Computed minimum direct gap, electron affinity, surface energy and ionisation energy for films with (010) faces that contain nitrogen

The table below lists the calculated minimum direct gap, electron affinity, surface energy and ionisation energy of 13 films with (010) faces that contain nitrogen. All values were obtained with PBEsol in VASP.

```
crystal         crystal structure    film  minimum direct gap (eV)  electron affinity (eV)  surface energy (J/m²)  ionisation energy (eV)
CaLiN(010)                   Pnma   3.6 Å                      0.4                   2.168                    0.9                     2.4
YScN2(010)                   C2/m   8.3 Å                      0.3                   2.692                    2.5                     3.0
Sc3AlN4(010)               P2_1/m   4.6 Å                      1.2                   2.452                    2.9                     3.6
Sc4InN5(010)                 Immm   6.8 Å                      0.7                   3.228                    1.2                     3.9
NaLiH4N2(010)                Fdd2   6.3 Å                      2.2                   1.633                    0.2                     3.9
ScAlN2(010)                    Cm   5.1 Å                      1.8                   2.455                    1.8                     4.3
AlGa2N3(010)                 Immm   4.2 Å                      1.4                   3.232                    1.2                     4.6
CaMgC2N4(010)                C2/m   8.6 Å                      3.2                   1.603                    0.6                     4.7
AlB3P2N2(010)                  Cm   6.1 Å                      1.0                   3.997                    0.7                     4.8
Al2In2PN3(010)                 Cm   5.3 Å                      0.8                   4.535                    1.2                     5.3
Ge2SnN4(010)               P2_1/m   8.0 Å                      0.3                   5.554                    1.8                     5.8
Ga3AlN4(010)                   Cm   6.3 Å                      2.1                   3.888                    2.0                     5.9
GaPN2O(010)                    Cm  13.2 Å                      3.1                   4.345                    2.1                     7.2
```

Of all the entries, GaPN2O(010) reaches the highest ionisation energy, 7.2 eV, whereas CaLiN(010) shows the lowest, 2.4 eV. The ionisation energy and the electron affinity largely move together, so a higher ionisation energy mostly comes with a larger electron affinity. The trend does not hold for CaMgC2N4(010) and YScN2(010). Although the ionisation energy of CaMgC2N4(010), 4.7 eV, is higher than that of YScN2(010), 3.0 eV, its electron affinity is smaller, at 1.603 eV against 2.692 eV.